For 8 films with (100) faces that contain nitrogen, the minimum direct gap and ionisation energy were computed with PBEsol using VASP, and the results are collected in the following table.

| crystal | crystal structure | film | minimum direct gap (eV) | ionisation energy (eV) |
|---|---|---|---|---|
| SiGeN2O(100) | – | 10 Å, N at the surface | 3.01 | 6.8 |
| NaScZn4N4(100) | P2/m | 5.8 Å | 0.84 | 3.8 |
| AlGaInN3(100) | P2_1 | 14.7 Å | 1.46 | 5.6 |
| Sc3In2N5(100) | C2/m | 9.3 Å | 0.16 | 3.7 |
| YSc4N5(100) | I4/m | 14.4 Å | 0.53 | 3.5 |
| AlGa4N5(100) | I-4 | 3.5 Å | 1.21 | 5.3 |
| YSc2InN4(100) | I4/mmm | 11.6 Å | 0.90 | 3.8 |
| Ga2AsN(100) | Pmn2_1 | 7.1 Å | 1.41 | 5.3 |

Of the crystals listed, SiGeN2O(100) has the largest minimum direct gap, 3.01 eV, and Sc3In2N5(100) has the smallest minimum direct gap, 0.16 eV. In general, the minimum direct gap is larger where the ionisation energy is higher.

A counterexample is Sc3In2N5(100), whose ionisation energy (3.7 eV) is higher than that of YSc4N5(100) (3.5 eV) but whose minimum direct gap (0.16 eV) is smaller than the value for YSc4N5(100) (0.53 eV). Averaged over the 4 crystals that contain scandium, the minimum direct gap is 0.61 eV. For the remaining crystals the mean is 1.77 eV.